For 13 crystals of space group I-42d, I calculated longitudinal speed of sound and elastic constant C12 with PBE in the unnamed plane-wave code, and the table collects them.

| crystal | longitudinal speed of sound (km/s) | C12 (GPa) |
|---|---|---|
| ZnGeP2 | 5.9 | 50.7 |
| InAgS2 | 4.0 | 46.0 |
| GeSe2 | 2.6 | -0.6 |
| SnSe2 | 2.0 | 0.2 |
| InCuSe2 | 3.9 | 44.6 |
| AgInTe2 | 3.1 | 31.0 |
| ZnSiP2 | 6.8 | 56.1 |
| InAgSe2 | 3.4 | 39.1 |
| ZnSnP2 | 5.2 | 47.4 |
| BeSnP2 | 6.0 | 49.5 |
| ZnGeAs2 | 4.6 | 41.8 |
| Si2PbN4 | 6.6 | 124.2 |
| Hf2GeN4 | 5.2 | 141.9 |

ZnSiP2 has the highest longitudinal speed of sound here (6.8 km/s), and SnSe2 the lowest (2.0 km/s). In general, a higher elastic constant C12 comes with a higher longitudinal speed of sound in this table. Compare Hf2GeN4 with BeSnP2: Hf2GeN4 has the higher elastic constant C12, 141.9 GPa against 49.5 GPa, while its longitudinal speed of sound of 5.2 km/s is lower than the 6.0 km/s of BeSnP2. Going down the group in ZnSiP2 6.8 km/s, ZnGeP2 5.9 km/s, ZnSnP2 5.2 km/s, the longitudinal speed of sound falls at every step.